Each row is one of 8 crystals of space group R3m. The columns give the elastic constant C11 and elastic constant C12. These were calculated in GPAW with PBE.

```
crystal     C11 (GPa)  C12 (GPa)
Si6SnC          173.2      56.02
GeSe             98.3      23.95
ScInN2          219.7     103.51
B2PN            426.6     101.80
SiSnC2          325.5      80.67
Na2Li2TeSe       35.1      20.53
MgCdTe2          55.3      25.56
GaAlSb2          91.7      28.67
```

The elastic constant C11 and the elastic constant C12 tend to rise together. A higher elastic constant C11 mostly goes with a higher elastic constant C12. GeSe is an exception. Its elastic constant C11 is higher than that of MgCdTe2 (98.3 GPa against 55.3 GPa). But its elastic constant C12 is lower: 23.95 GPa against 25.56 GPa. The elastic constant C12 ranges from 20.53 GPa for Na2Li2TeSe to 103.51 GPa for ScInN2.